Crystals that contain selenium and their maximum zone-centre phonon frequency without LO shift and elastic constant C33

Listed here are 13 crystals that contain selenium with their maximum zone-centre phonon frequency without LO shift and elastic constant C33. The values come from calculations with PET-MAD-S 1.6+D3(BJ), run in UPET.

\begin{tabular}{lrr}
\hline
crystal & max. phonon at Γ, no LO shift (cm⁻¹) & C33 (GPa) \\
\hline
MoSe2 (R3m) & 355 & 39.98 \\
MgZnSe2 (P3m1) & 302 & 99.95 \\
HfSn4Se2S8 (P3m1) & 362 & 33.06 \\
InSe (P-6m2) & 233 & 39.00 \\
ScSbTeSe2 (R3m) & 257 & 58.15 \\
TiSnSe4 (P3m1) & 298 & 37.23 \\
MgHgTeSe (R3m) & 255 & 69.97 \\
Zn4SnSe2S3 (R3m) & 335 & 114.04 \\
Al4TeSeS2 (P3m1) & 460 & 34.22 \\
GaTlTeSe (P-6m2) & 288 & 43.45 \\
ZnGePbSe4 (I-4) & 270 & 37.62 \\
ZnPbTeSe (R3m) & 223 & 26.20 \\
Hg2SeS (P-4m2) & 224 & 59.90 \\
\hline
\end{tabular}

Across these crystals, maximum zone-centre phonon frequencies without LO shift and elastic constants C33 vary without evident connection. Similar maximum zone-centre phonon frequency without LO shift does not imply similar elastic constant C33: MgZnSe2 (302 cm⁻¹, 99.95 GPa) and TiSnSe4 (298 cm⁻¹, 37.23 GPa) show this.